### Maximum atomic spin moment and gap between filled and empty levels for a set of point defects in crystals that contain silicon

Listed below are 6 point defects in crystals that contain silicon, each with its maximum atomic spin moment and gap between filled and empty levels, all calculated with PBE as implemented in CP2K. Relaxation of the crystal structures was carried out in advance with PBEsol.

```json
[
  {"crystal": "SiGeO4", "crystal structure": "Pmmm", "defect": "25% Fe", "max. spin moment of an atom (μB)": 1.9, "gap between filled and empty levels (eV)": 0.730},
  {"crystal": "SiGeN2O", "crystal structure": "P2_1", "defect": "N vacancy (next to 1 Ge and 2 Si), cell of 29 atoms", "max. spin moment of an atom (μB)": 0.4, "gap between filled and empty levels (eV)": 0.592},
  {"crystal": "SiSeS", "crystal structure": "P1", "defect": "12.5% P", "max. spin moment of an atom (μB)": 0.8, "gap between filled and empty levels (eV)": 0.515},
  {"crystal": "Si3Ge3N8", "crystal structure": "R3", "defect": "12.5% C", "max. spin moment of an atom (μB)": 0.7, "gap between filled and empty levels (eV)": 0.101},
  {"crystal": "Ge2SiN4", "crystal structure": "I-42d", "defect": "Al-doped, cell of 28 atoms", "max. spin moment of an atom (μB)": 0.1, "gap between filled and empty levels (eV)": 0.000},
  {"crystal": "SnSiO4", "crystal structure": "Cmmm", "defect": "Sn vacancy, cell of 23 atoms", "max. spin moment of an atom (μB)": 0.0, "gap between filled and empty levels (eV)": 0.000}
]
```

Crystals with a larger maximum atomic spin moment tend, on the whole, to have a larger gap between filled and empty levels as well. One departure concerns SiSeS with 12.5% P and the N vacancy in SiGeN2O. With a maximum atomic spin moment of 0.8 μB, SiSeS with 12.5% P exceeds the N vacancy in SiGeN2O (0.4 μB), while its gap between filled and empty levels, at 0.515 eV, is smaller than that of the N vacancy in SiGeN2O, at 0.592 eV.